# Calculated formation energy, lattice parameter a and density for crystals of space group R3m that contain phosphorus

Calculated data: formation energy, lattice parameter a and density of 6 crystals of space group R3m that contain phosphorus. Method: SevenNet-0+D3(BJ). Program: SevenNet. Mean atomic mass comes from the formula alone, not from the calculations.

| crystal | formation energy (eV/atom) | a (Å) | mean atomic mass (u) | density (g/cm³) |
|---|---|---|---|---|
| AlIn4P5 | -0.2362 | 4.10 | 64.11 | 4.4 |
| AlGaIn2P4 | -0.3062 | 4.00 | 56.28 | 4.1 |
| Zn2PI | -0.3653 | 4.05 | 72.16 | 4.7 |
| Ga2AsP | -0.3594 | 3.92 | 61.34 | 4.8 |
| Ga5As3P2 | -0.3425 | 3.94 | 63.53 | 4.9 |
| Mg2PBr | -0.8406 | 4.22 | 39.87 | 2.6 |

The density mostly runs against the lattice parameter a. A larger lattice parameter a tends to mean a lower density. AlIn4P5 goes against this: its lattice parameter a is larger than that of AlGaIn2P4 (4.10 Å against 4.00 Å), yet its density is higher (4.4 g/cm³ against 4.1 g/cm³).